## Calculated net spin moment per atom and Fermi velocity for crystals that contain iron

For 17 crystals that contain iron, I calculated net spin moment per atom and Fermi velocity with PW91 in GPAW, and the table collects them. The crystal structures had been relaxed with PBEsol before these calculations. Keep in mind that the mean atomic mass is simply worked out from the formula.

```
crystal	structure	net moment per atom (μB)	mean atomic mass (u)	mean Fermi velocity (×10⁵ m/s)
ZnFeO2	P4/mmm	1.003	38	2.111
AlFe	CsCl type	0.346	41	3.232
Fe3Co	P4/mmm	2.235	57	3.044
FeNi	R-3m	1.550	57	3.520
Zn2CrFe	P4/mmm	1.266	60	2.529
MnFePdSi	F-43m	1.224	61	4.233
MnFePd	P3m1	2.144	72	3.116
CrFeTeSe	P3m1	1.000	79	3.128
FeCoPd2	Heusler	1.387	82	2.255
TiTaFe2	Heusler	0.203	85	3.515
Zn2FeW	P4/mmm	0.650	93	4.637
FePd3	C2/m	0.992	94	3.340
MnFePt	P3m1	2.093	102	3.021
TaFe2W	Heusler	0.663	119	3.091
FePt	CsCl type	1.696	125	3.266
FePt	P4/mmm	1.600	125	5.292
FeCoPt2	Heusler	1.387	126	2.595
```

For these crystals, knowing the Fermi velocity tells you little about the net spin moment per atom. Splitting the table, the 3 crystals that contain cobalt average 2.631 ×10⁵ m/s in Fermi velocity, and the others 3.431 ×10⁵ m/s. Similar Fermi velocity doesn't guarantee similar net spin moment per atom. For MnFePd and CrFeTeSe, the Fermi velocity is 3.116 ×10⁵ m/s and 3.128 ×10⁵ m/s, while the net spin moment per atom is 2.144 μB and 1.000 μB.